Below you'll find band gaps for 12 crystals of three elements. These are calculated values. I used PySCF with LDA. All crystal structures come from an earlier relaxation with r2SCAN. The mean atomic mass column comes straight from the formula, not from the calculations.

| crystal | structure | mean atomic mass (u) | band gap (eV) |
|---|---|---|---|
| SrSnO3 | cubic perovskite | 50.87 | 0.9 |
| Pd8SiPb3 | P-6m2 | 125.09 | 0.0 |
| ZrSiO4 | I4_1/amd | 30.55 | 4.4 |
| Pt2WMo | Pmm2 | 167.49 | 0.0 |
| CaTiO3 | cubic perovskite | 27.19 | 1.8 |
| Zr2Si3C5 | P3m1 | 32.68 | 0.8 |
| SrTiO3 | cubic perovskite | 36.70 | 1.7 |
| AlAgS2 | P6_3/mmc | 49.74 | 1.6 |
| TaW2Si6 | C2/m | 79.68 | 0.0 |
| CsCaBr3 | cubic perovskite | 82.54 | 4.1 |
| CdHg3Te4 | P-43m | 153.07 | 0.0 |
| BaTiO3 | cubic perovskite | 46.64 | 1.6 |

Look at CaTiO3 1.8 eV, SrTiO3 1.7 eV, BaTiO3 1.6 eV. One element goes down its group, and the band gap goes down every time. Crystals with a larger band gap mostly have a lower mean atomic mass. It's a tendency, not a rule. Zr2Si3C5 and CsCaBr3 are a counterexample. With 4.1 eV against 0.8 eV, CsCaBr3 has the larger band gap. But its mean atomic mass is higher: 82.54 u, against 32.68 u for Zr2Si3C5.